**Results for crystals of space group Pm, volume per atom and density**

I calculated the volume per atom and density of 6 crystals of space group Pm with PBEsol in VASP 6.6.1. The results are in the table. For completeness: the mean atomic mass is derived from the formula alone. Some of these crystals exist only on paper, and calculations like these do not tell whether all of them can be made.

| crystal | volume per atom (Å³) | density (g/cm³) | mean atomic mass (u) |
|---|---|---|---|
| Rb2Y2S3O | 24.50 | 3.904 | 57.62 |
| HfNb3Si2Ge2 | 16.14 | 8.472 | 82.33 |
| TaNb3BiAsP2 | 17.61 | 9.495 | 100.69 |
| ZnCd3TeSe2S | 27.19 | 5.497 | 90.03 |
| K8SiSn3O12 | 16.58 | 3.711 | 37.04 |
| ScAlGa4In2As8 | 24.75 | 4.948 | 73.74 |

TaNb3BiAsP2 has the highest density in the table (9.495 g/cm³). The lowest density belongs to K8SiSn3O12 (3.711 g/cm³). On the whole, the density is higher where the mean atomic mass is higher. Compare ZnCd3TeSe2S with HfNb3Si2Ge2: mean atomic mass 90.03 u against 82.33 u, density 5.497 g/cm³ against 8.472 g/cm³. The mean atomic mass of ZnCd3TeSe2S is higher, and still its density is lower. The heavier atoms of ZnCd3TeSe2S are outweighed by the room they take up: 27.19 Å³ per atom, against 16.14 Å³ for HfNb3Si2Ge2. Because density is mean atomic mass divided by volume per atom, ZnCd3TeSe2S ends up the less dense crystal.